## Calculated transverse speed of sound, elastic constant C13, longitudinal speed of sound and elastic constant C12 for crystals of space group P-4m2 that contain nitrogen

The following 10 crystals of space group P-4m2 that contain nitrogen were calculated with PET-MAD-S 1.6. The program was UPET. The table shows their transverse speed of sound, elastic constant C13, longitudinal speed of sound and elastic constant C12.

```
crystal  transverse speed of sound (km/s)  C13 (GPa)  longitudinal speed of sound (km/s)  C12 (GPa)
Cu2NF                                 1.3      95.28                                4.67      88.99
In2SbN                                1.7      59.95                                3.89      63.85
In4Sb3N                               1.9      44.82                                3.74      36.33
YGaN2                                 2.8     123.35                                6.08      70.63
YAlN2                                 3.1     135.34                                6.86      79.77
Ga2PN                                 3.8      92.08                                6.60      46.92
InBN2                                 4.0     164.67                                7.44      72.42
InAlN2                                4.0     139.41                                7.29      54.30
TiAlN2                                5.1     150.03                                9.27      89.81
AlBN2                                 7.5     164.44                               12.41      39.01
```

Among these crystals, the elastic constant C13 of InBN2 is highest, namely 164.67 GPa. That of In4Sb3N is lowest, namely 44.82 GPa. Crystals with a higher longitudinal speed of sound tend to have a higher elastic constant C13 as well. The rule is not strict. Ga2PN is an exception. Its longitudinal speed of sound is higher than that of Cu2NF (6.60 km/s against 4.67 km/s). Yet its elastic constant C13, 92.08 GPa, is lower than that of Cu2NF, 95.28 GPa.